The following 6 crystals of space group R-3m that contain oxygen are listed with their Young's modulus, bulk modulus, band gap and density, as calculated with LDA in the program CP2K 2026.2.

```
crystal,Young's modulus (GPa),bulk modulus (GPa),band gap (eV),density (g/cm³)
Ti2CO,403.47,266,0.00,5.4
NiO,206.34,253,0.60,7.4
CaHgO2,48.68,83,2.31,6.9
MgZnO2,231.12,182,2.60,5.4
Cs2CdS2O6,60.30,49,3.29,4.9
Ca3ZnO4,156.21,139,3.40,4.3
```

The density and the band gap broadly move in opposite directions: where the density is higher, the band gap is mostly smaller. The trend does not hold everywhere. Compared with Ti2CO, CaHgO2 has a higher density (6.9 g/cm³ against 5.4 g/cm³), but its band gap is larger (2.31 eV against 0.00 eV). The band gap ranges from 0.00 eV for Ti2CO to 3.40 eV for Ca3ZnO4.

Measured band gaps are usually larger than those obtained with LDA. The densities may be slightly too high, since LDA usually gives volumes a little smaller than measured.